We calculate the volume per atom and density of 12 crystals that contain antimony. We use PBE and run the calculations in the unnamed code. The table below shows the results. No calculation gives the mean atomic mass. We take it from the formula.

```
crystal             volume per atom (Å³)  density (g/cm³)  mean atomic mass (u)
Sn2Sb (P6/mmm)                      27.7              7.2                 119.7
In3Sb2As (Pmm2)                     28.0              6.6                 110.5
CuSb3 (Cu3Au type)                  24.2              7.3                 107.2
Mo2Sb (Pn-3m)                       31.6              5.5                 104.6
SbBr (P6/mmm)                       30.1              5.6                 100.8
Al2GaSb3 (P6/mmm)                   28.3              4.8                  81.5
SbP (zinc blende)                   31.7              4.0                  76.4
Rb3Sb2P3 (Pm-3m)                    35.4              3.5                  74.1
ScB2Sb3 (Immm)                      28.3              4.2                  72.0
SbAsN2 (P6/mmm)                     16.8              5.5                  56.2
SbS3 (P4/mmm)                       30.1              3.0                  54.5
B3Sb2P (I4/mmm)                     14.8              5.7                  51.2
```

The table shows a trend. The density is usually lower in crystals whose volume per atom is larger. SbAsN2 has a volume per atom of 16.8 Å³ and a density of 5.5 g/cm³. In3Sb2As has a larger volume per atom, 28.0 Å³. Its density, 6.6 g/cm³, is nonetheless higher. This pair goes against the trend. Compare the mean atomic masses: 110.5 u for In3Sb2As and 56.2 u for SbAsN2. The heavier atoms of In3Sb2As more than make up for its larger volume per atom. That is why In3Sb2As is the denser crystal. B3Sb2P shows the smallest volume per atom, 14.8 Å³. Rb3Sb2P3 shows the largest, 35.4 Å³. Compare In3Sb2As with ScB2Sb3. The volume per atom is almost equal (28.0 Å³ and 28.3 Å³). The density is not (6.6 g/cm³ and 4.2 g/cm³).